# Band gap and electron affinity for films with (010) faces

Calculations with PBEsol in the unnamed code gave the band gap and electron affinity shown here. The table contains 6 films with (010) faces.

```
crystal        crystal structure    film  band gap (eV)  electron affinity (eV)
Li2O(010)                   Pnma   6.2 Å          2.577                     1.2
CuPbAsO4(010)                P-1  11.4 Å          2.023                     3.7
YNbO4(010)                  C2/c  16.4 Å          3.296                     3.8
Ga3AlN4(010)                  Cm   7.9 Å          1.944                     3.9
Ag2S3(010)                  Fdd2  12.3 Å          1.308                     4.0
HgP4(010)                 P2_1/c  13.0 Å          0.436                     4.4
```

The band gap ranges from 0.436 eV for HgP4(010) to 3.296 eV for YNbO4(010). Crystals with a larger electron affinity mostly have a smaller band gap. This is a tendency, and exceptions occur.

Against the trend, the band gap of YNbO4(010) is larger than that of Li2O(010), at 3.296 eV against 2.577 eV. This holds although the electron affinity of YNbO4(010) is larger, at 3.8 eV against 1.2 eV. The mean band gap is 2.632 eV for the 3 crystals that contain oxygen. It is 1.229 eV for the remaining crystals.